### Defect formation energy, maximum shift of a host atom and outward shift of the neighbours for a set of mercury vacancies

For 13 mercury vacancies I calculated the defect formation energy, maximum shift of a host atom and outward shift of the neighbours with PBEsol, running the calculations in VASP. The table lists the results.

\begin{tabular}{lrrrrr}
\hline
crystal & crystal structure & defect & defect formation energy (eV) & max. shift of a host atom (Å) & mean outward shift of neighbours (Å) \\
\hline
LiHg & R-3m & Hg vacancy, cell of 31 atoms & 0.092 & 0.06 & -0.04 \\
KHg2 & Imma & Hg vacancy, cell of 23 atoms & 0.108 & 0.11 & 0.00 \\
Hg & P6/mmm & Hg vacancy (14-fold site), cell of 26 atoms & 0.248 & 0.20 & -0.04 \\
YHg & CsCl type & Hg vacancy, cell of 31 atoms & 0.628 & 0.05 & -0.05 \\
Be2Hg5Te7 & R3m & Hg vacancy (site 4 of 5), cell of 41 atoms & 0.924 & 0.41 & -0.39 \\
HgZnTe2 & P3m1 & Hg vacancy, cell of 35 atoms & 1.184 & 0.38 & -0.33 \\
Na2Li4HgPb & P4/mmm & Hg vacancy, cell of 31 atoms & 1.306 & 0.12 & 0.07 \\
Zn2CdHg3Te6 & P3m1 & Hg vacancy (site 1 of 3), cell of 35 atoms & 1.415 & 0.34 & -0.32 \\
ZnCdHgTe3 & P3m1 & Hg vacancy, cell of 23 atoms & 1.470 & 0.31 & -0.30 \\
Hg6Te3Se2S & P3m1 & Hg vacancy (site 6 of 6), cell of 35 atoms & 1.508 & 0.35 & -0.19 \\
Zn4Hg2SeS5 & R3m & Hg vacancy (next to 3 S and 1 Se), cell of 35 atoms & 2.057 & 0.33 & -0.29 \\
Mg3HgSeS3 & Pm & Hg vacancy, cell of 31 atoms & 2.241 & 0.86 & -0.41 \\
CdHgS2 & P3m1 & Hg vacancy (site 2 of 3), cell of 35 atoms & 2.593 & 0.19 & -0.15 \\
\hline
\end{tabular}

The outward shift of the neighbours ranges from -0.41 Å for the Hg vacancy in Mg3HgSeS3 up to 0.07 Å for the Hg vacancy in Na2Li4HgPb. I see a tendency for crystals with a larger maximum shift of a host atom to have a smaller outward shift of the neighbours, with some exceptions. This does not hold for the Hg vacancy in Na2Li4HgPb and the Hg vacancy in YHg: the Hg vacancy in Na2Li4HgPb has the larger maximum shift of a host atom of the two, 0.12 Å against 0.05 Å, and still the larger outward shift of the neighbours, 0.07 Å against -0.05 Å. The tendency likewise fails for the Hg vacancy in Hg6Te3Se2S against the Hg vacancy in ZnCdHgTe3. The maximum shift of a host atom is larger for the Hg vacancy in Hg6Te3Se2S (0.35 Å) than for the Hg vacancy in ZnCdHgTe3 (0.31 Å), while the outward shift of the neighbours is larger for the Hg vacancy in Hg6Te3Se2S (-0.19 Å) than for the Hg vacancy in ZnCdHgTe3 (-0.30 Å). Averaged over the 5 crystals that contain tellurium, the outward shift of the neighbours is -0.31 Å. For the rest it is -0.11 Å. These are neutral defects. Any atom added or removed is taken from or given to the pure element.